# A table of electron affinity, minimum direct gap and ionisation energy for sheets that contain tellurium

For 9 sheets that contain tellurium I computed the electron affinity, minimum direct gap and ionisation energy with HSE06@PBE in GPAW 26.7.0. The table gives the results. The crystal structures had been relaxed with rev-vdW-DF2 before these calculations.

| crystal | form | electron affinity (eV) | minimum direct gap (eV) | ionisation energy (eV) |
|---|---|---|---|---|
| Ge2Bi3SbTe8 | single layer | 3.970 | 1.352 | 5.307 |
| CdPTe3 | 2 layers | 4.207 | 1.251 | 5.443 |
| GeSnTe2 | single layer | 3.590 | 1.132 | 4.650 |
| GeBi2Te4 | parallel, Te over Te | 4.004 | 1.356 | 5.298 |
| GeSnSb4Te8 | single layer | 3.984 | 1.016 | 4.857 |
| WTe2 | turned 180°, Te over W | 3.309 | 1.466 | 4.647 |
| SnBiSbTe4 | 2 layers | 4.187 | 0.669 | 4.856 |
| Sb4Te5Se | 2 layers | 4.269 | 0.606 | 4.813 |
| SnSb2Te4 | turned 180°, Te over Te | 4.086 | 0.895 | 4.870 |

Crystals with a larger minimum direct gap mostly have a smaller electron affinity. Compared with GeSnTe2, GeBi2Te4 has a larger minimum direct gap (1.356 eV against 1.132 eV) and still an electron affinity that is larger (4.004 eV against 3.590 eV). WTe2 has the largest minimum direct gap in the table (1.466 eV), and Sb4Te5Se has the smallest minimum direct gap (0.606 eV). The 5 crystals that contain antimony have a mean minimum direct gap of 0.908 eV, the others one of 1.301 eV.